**Transverse speed of sound, elastic constant C12 and mean nearest-neighbour distance: results for crystals of space group R-3c**

Here are the calculated transverse speed of sound, elastic constant C12 and mean nearest-neighbour distance of 13 crystals of space group R-3c. Method: PBEsol, run in the unnamed code.

| crystal | transverse speed of sound (km/s) | C12 (GPa) | mean nearest-neighbour distance (Å) |
|---|---|---|---|
| AlInO3 | 3.41 | 231 | 1.943 |
| TaCuO3 | 2.49 | 204 | 1.975 |
| Ga2O3 | 3.87 | 176 | 1.931 |
| Sc2O3 | 4.62 | 161 | 2.056 |
| Zr3C2 | 3.56 | 159 | 2.300 |
| In2O3 | 2.95 | 150 | 2.131 |
| Lu2O3 | 2.72 | 143 | 2.173 |
| Zr3N | 3.20 | 96 | 2.244 |
| Zr3C | 3.12 | 84 | 2.284 |
| Sr3LiAsO6 | 3.39 | 82 | 2.066 |
| In2S3 | 2.26 | 73 | 2.558 |
| Al2S3 | 4.39 | 70 | 2.371 |
| Cs6BrCl3O | 1.27 | 8 | 3.058 |

Where the mean nearest-neighbour distance is larger, the elastic constant C12 is usually lower. The trend fails for Zr3C2 and Sr3LiAsO6. Zr3C2 has the larger mean nearest-neighbour distance of the two, 2.300 Å against 2.066 Å. Still, its elastic constant C12 is higher, at 159 GPa against 82 GPa. Across the table, the mean nearest-neighbour distance ranges from 1.931 Å for Ga2O3 to 3.058 Å for Cs6BrCl3O.